For 17 crystals of space group R3m, minimum direct gap and volume per atom were computed at the r2SCAN level using VASP 6.6.1 and are summarized in the table.

| crystal | minimum direct gap (eV) | volume per atom (Å³) |
|---|---|---|
| ZnO | 1.184 | 11.9 |
| Sc3ZnGaCdO8 | 3.227 | 12.2 |
| Al3In2N5 | 0.959 | 12.4 |
| Mg2Zn2CdO5 | 1.042 | 12.7 |
| ScZnInO4 | 2.303 | 12.7 |
| B5SbAs2P2 | 1.943 | 13.7 |
| KIO3 | 2.877 | 17.6 |
| GaIn2B2P5 | 0.200 | 18.8 |
| Ga7As5P2 | 1.223 | 22.0 |
| Al5Sb2P3 | 1.036 | 23.8 |
| CdSnSeS | 0.773 | 23.9 |
| BaPH | 1.492 | 24.8 |
| Mg3Cd2Se2S3 | 2.382 | 25.1 |
| GaIn4AsP4 | 0.487 | 25.2 |
| Ge2TeSe | 0.807 | 25.7 |
| KS3Br | 1.990 | 32.5 |
| MgCdTe2 | 1.833 | 34.5 |

Within this table, volume per atom does not follow minimum direct gap in any evident way.